# Calculated effective hole mass and density for crystals of four elements

The effective hole mass and density tabulated here were calculated for 9 crystals of four elements. The calculations used r2SCAN and were run in VASP 6.6.1.

| crystal | structure | hole mass (mₑ) | density (g/cm³) |
|---|---|---|---|
| HfTiSn2O6 | Amm2 | 0.5 | 6.917 |
| TiNbSbO6 | P-1 | 1.1 | 5.376 |
| Sc6TaNbO14 | C2 | 1.9 | 4.948 |
| Cd12TeSeS10 | P1 | 0.4 | 4.905 |
| Cs2Pb2IBr5 | I4/mmm | 0.2 | 4.627 |
| K3NaW2O6 | P-3 | 3.1 | 4.104 |
| Mg6TeSe3S2 | P3m1 | 0.5 | 3.051 |
| Na2GaInS4 | I-4 | 0.7 | 3.032 |
| CaMgHN | I-4m2 | 1.0 | 2.469 |

Of the crystals listed, K3NaW2O6 has the largest effective hole mass, at 3.1 mₑ, and Cs2Pb2IBr5 the smallest effective hole mass, at 0.2 mₑ. In this table the density and the effective hole mass vary without any obvious connection to one another. Averaged over the 4 crystals that contain oxygen, the effective hole mass is 1.6 mₑ. For the remaining crystals the average is 0.6 mₑ.